A table of density, minimum direct gap, volume per atom and formation energy for crystals that contain nitrogen

For each of 10 crystals that contain nitrogen, the table shows the density, minimum direct gap, volume per atom and formation energy. These are calculated values (PBE, CP2K).

```
crystal	density (g/cm³)	minimum direct gap (eV)	volume per atom (Å³)	formation energy (eV/atom)
Ta3N5 (Imm2)	11.08	1.6	11.481	-1.0561
AlIn5N6 (R3)	6.24	0.2	15.201	-0.1451
AlIn2N3 (R3)	5.81	0.5	14.226	-0.3537
YSc2InN4 (P2/m)	5.68	0.8	12.781	-1.3198
Y2AlGa2N5 (I-4m2)	4.89	1.2	14.070	-0.9165
Y2ScAlN4 (P-42m)	4.15	0.9	15.300	-1.3614
Zr3Si3N8 (Pm)	4.07	1.9	13.702	-1.1187
BN (rock salt)	3.81	5.8	5.403	0.5574
YAl3N4 (Pm)	3.78	3.0	12.392	-1.3221
ScAlN2 (R3m)	3.28	3.1	12.646	-1.4510
```

The highest density belongs to Ta3N5 (11.08 g/cm³), the lowest density to ScAlN2 (3.28 g/cm³). Crystals with a larger minimum direct gap tend to have a lower density. Ta3N5 and YSc2InN4 run the other way. The minimum direct gap of Ta3N5, at 1.6 eV, is larger than the 0.8 eV of YSc2InN4, yet the density of Ta3N5 is higher, at 11.08 g/cm³ against 5.68 g/cm³.